**Table: volume per atom and minimum direct gap of crystals of two elements**

The table lists volume per atom and minimum direct gap for 12 crystals of two elements, calculated with PBEsol+D3(BJ) in GPAW. The mean atomic mass is not a calculated result. It follows from the formula.

```
crystal,structure,volume per atom (Å³),mean atomic mass (u),minimum direct gap (eV)
LiF,rock salt,8.0,13.0,9.09
Al2O3,R-3c,8.5,20.4,6.08
BeS,zinc blende,13.9,20.5,5.52
NaF,rock salt,11.9,21.0,6.41
BeCl2,CdI2 type,16.3,26.6,6.18
KF,rock salt,17.8,29.0,6.39
GeC,P3m1,11.8,42.3,3.23
SnC,zinc blende,15.6,65.4,0.90
InP,wurtzite,24.6,72.9,0.80
InP,zinc blende,24.6,72.9,0.73
GaSe,P6_3/mmc,23.2,74.3,0.90
BaS,rock salt,30.9,84.7,2.01
```

Crystals with a larger minimum direct gap mostly have a lower mean atomic mass. The comparison between KF and BeS breaks the pattern. The minimum direct gap is 6.39 eV for KF and 5.52 eV for BeS, but the mean atomic mass of KF, 29.0 u, is higher than the 20.5 u found for BeS. The 3 crystals that contain fluorine have a mean minimum direct gap of 7.30 eV. The others average 2.93 eV.